### Results for films that contain oxygen: electron affinity, ionisation energy and band gap

I computed the electron affinity, ionisation energy and band gap for 13 films that contain oxygen with LDA, using SIESTA 5.4.2, and collect the results in the following table. The geometries come from a prior relaxation with PBEsol.

\begin{tabular}{lrrrrr}
\hline
crystal & crystal structure & film & electron affinity (eV) & ionisation energy (eV) & band gap (eV) \\
\hline
Na2SO4(010) & Fddd & 4.9 Å & 1.9 & 6.5 & 4.61 \\
SiO2(0001) & P3\_221 & 7.3 Å & 5.1 & 8.8 & 3.72 \\
LiTaO3(100) & Cmcm & 13.2 Å & 4.4 & 8.0 & 3.54 \\
MgGeO3(0001) & R-3 & 4.6 Å & 1.6 & 5.1 & 3.50 \\
ZrHfO4(010) & Pc & 15.1 Å & 3.8 & 7.2 & 3.39 \\
Mg4ZnO5(010) & Immm & 8.4 Å & 2.1 & 5.1 & 3.04 \\
ZrZnO3(11-20) & R3c & 5.3 Å & 3.6 & 6.7 & 3.04 \\
ZrTiO4(001) & C2/m & 7.2 Å & 3.4 & 6.2 & 2.82 \\
TaNO(100) & C2/m & 18.7 Å & 4.9 & 7.0 & 2.08 \\
LiMnPO4(100) & I-4 & 4.8 Å & 2.9 & 4.8 & 1.94 \\
RbAuO(110) & I4/mmm & 7.0 Å & 1.7 & 3.4 & 1.67 \\
Ba2PbO4(001) & I4/mmm & 13.3 Å & 2.3 & 3.8 & 1.59 \\
Mg3Zn2O5(100) & C2/m & 13.0 Å & 4.0 & 4.2 & 0.29 \\
\hline
\end{tabular}

Crystals with a larger band gap mostly have a higher ionisation energy as well. I note an exception in MgGeO3(0001) and TaNO(100): MgGeO3(0001) has the larger band gap (3.50 eV, against 2.08 eV for TaNO(100)), while its ionisation energy of 5.1 eV is lower than the 7.0 eV of TaNO(100). Likewise, Na2SO4(010) has a larger band gap than ZrHfO4(010) (4.61 eV against 3.39 eV), but I find its ionisation energy to be lower: 6.5 eV against 7.2 eV. Split into two groups, the table gives a mean ionisation energy of 4.8 eV for the 3 crystals that contain magnesium and 6.2 eV for all others.